**Crystals of two elements: minimum direct gap and Poisson's ratio**

Here are 8 crystals of two elements with their minimum direct gap and Poisson's ratio. The values come from r2SCAN+rVV10 calculations run in VASP 6.6.1.

| crystal | minimum direct gap (eV) | Poisson's ratio |
|---|---|---|
| YN (zinc blende) | 2.54 | 0.374 |
| GaN (P-6m2) | 2.01 | 0.290 |
| PbO (P4/nmm) | 2.60 | 0.282 |
| PtS2 (P6_3mc) | 1.26 | 0.251 |
| ZrS2 (P6_3mc) | 1.83 | 0.250 |
| BP (R3m) | 1.05 | 0.228 |
| ScN (NiAs type) | 0.35 | 0.226 |
| RuSb2 (Pnnm) | 0.61 | 0.220 |

There is a rough trend. A larger minimum direct gap usually comes with a higher Poisson's ratio. This does not hold for PbO and YN, though: the minimum direct gap of PbO is larger (2.60 eV compared with 2.54 eV), yet its Poisson's ratio is lower than that of YN (0.282 compared with 0.374). PbO has the largest minimum direct gap in the table at 2.60 eV, and ScN the smallest at 0.35 eV.